### Computed shear modulus and mean nearest-neighbour distance for crystals that contain platinum

Calculations with PET-OMat-S in UPET gave the shear modulus and mean nearest-neighbour distance of 15 crystals that contain platinum, which are collected in the table below. Whether every one of these crystals could be synthesised was not addressed by the calculations. Some were known only as hypothetical structures.

```
crystal               shear modulus (GPa)  mean nearest-neighbour distance (Å)
CoCuAgPt (Pmmm)                     36.04                                2.641
NiPdPtSi (Pmc2_1)                   44.40                                2.360
NiPtSi (P3m1)                       56.30                                2.349
Al6Pt6W (Cm)                        56.85                                2.544
MnFe2CoPt2 (P2/m)                   59.01                                2.534
Ti2AuPt (P4/mmm)                    64.01                                2.798
Zr4Pd3PtGe4 (Pm)                    71.66                                2.636
Fe2Pd3Pt3 (P4mm)                    73.64                                2.749
MnFePt6 (P4/mmm)                    77.68                                2.756
Ta8Ni3Pt (P422)                     80.72                                2.571
Ni9PtRu2 (P4/mmm)                   87.46                                2.527
MnFe2Ni5Pt4 (Pmmm)                  87.89                                2.586
Mn2CoNi12Pt (I4/mmm)                88.04                                2.498
MnFe3Ni7Pt5 (P2)                    91.42                                2.558
MnFeNi4Pt2 (I4/mmm)                 94.77                                2.604
```

Knowing the shear modulus of a crystal in this table gave little indication of its mean nearest-neighbour distance. Of the crystals in the table, Ti2AuPt had the largest mean nearest-neighbour distance, at 2.798 Å, and NiPtSi the smallest, at 2.349 Å.